**Computed mean nearest-neighbour distance and surface energy for a set of films that contain strontium**

Each row gives the calculated mean nearest-neighbour distance and surface energy for one of 9 films that contain strontium. The calculations used PET-OMAD-S, run in UPET.

\begin{tabular}{lrrrr}
\hline
crystal & crystal structure & film & mean nearest-neighbour distance (Å) & surface energy (J/m²) \\
\hline
BaSrZr2O6(100) & I-42m & 5.9 Å & 2.0992 & 1.01 \\
SrSi2(001) & P4\_132 & 6.6 Å & 2.6336 & 0.83 \\
SrCuSb(11-20) & P6\_3/mmc & 4.5 Å & 2.6595 & 0.80 \\
SrCaSi(100) & Pnma & 8.1 Å & 3.0891 & 0.60 \\
BaSrPI(11-20) & R3m & 9.2 Å & 3.0378 & 0.55 \\
SrSnO2(010) & P2\_1/m & 6.6 Å & 2.1275 & 0.53 \\
Rb5Sr2Bi3(100) & I4/mmm & 11.7 Å & 3.5525 & 0.26 \\
SrCl2(010) & Pnnm & 16.6 Å & 2.8366 & 0.25 \\
Ba3SrBi2(100) & Immm & 5.3 Å & 3.4252 & 0.23 \\
\hline
\end{tabular}

A larger mean nearest-neighbour distance generally goes with a lower surface energy. The trend does not hold for SrCuSb(11-20) against SrSnO2(010). Although SrCuSb(11-20) has a larger mean nearest-neighbour distance, 2.6595 Å compared with 2.1275 Å, its surface energy of 0.80 J/m² is higher than the 0.53 J/m² of SrSnO2(010). No crystal in the table exceeds the surface energy of BaSrZr2O6(100), which is 1.01 J/m². None falls below that of Ba3SrBi2(100), which is 0.23 J/m².